We calculated the minimum direct gap, ionisation energy and electron affinity of 8 films with (10-10) faces that contain oxygen with HSE06. The calculations used VASP 6.6.1. The table gives the results. We used structures relaxed with PBEsol.

| crystal | crystal structure | film | minimum direct gap (eV) | ionisation energy (eV) | electron affinity (eV) |
|---|---|---|---|---|---|
| Mg2ZnO3(10-10) | P-3m1 | 10.4 Å | 1.193 | 4.90 | 3.7 |
| ScGaO3(10-10) | P6_3/mmc | 11.4 Å | 3.153 | 5.83 | 3.2 |
| Sc2GaInO6(10-10) | P-3m1 | 11.7 Å | 3.538 | 6.33 | 2.9 |
| MgO(10-10) | wurtzite | 5.7 Å | 4.510 | 6.67 | 2.3 |
| AlInO3(10-10) | P6_3/mmc | 8.5 Å | 3.046 | 6.76 | 3.9 |
| ZnO(10-10) | wurtzite | 11.2 Å | 2.488 | 6.92 | 4.4 |
| GaInO3(10-10) | P6_3/mmc | 11.5 Å | 2.641 | 7.00 | 4.5 |
| SiO2(10-10) | P3_121 | 10.0 Å | 5.612 | 9.05 | 3.4 |

In most cases, a larger minimum direct gap goes with a smaller electron affinity. Compare GaInO3(10-10) with Mg2ZnO3(10-10). The minimum direct gap of GaInO3(10-10) is larger, at 2.641 eV against 1.193 eV. But its electron affinity is larger, at 4.5 eV against 3.7 eV. The electron affinity is largest for GaInO3(10-10), at 4.5 eV, and smallest for MgO(10-10), at 2.3 eV.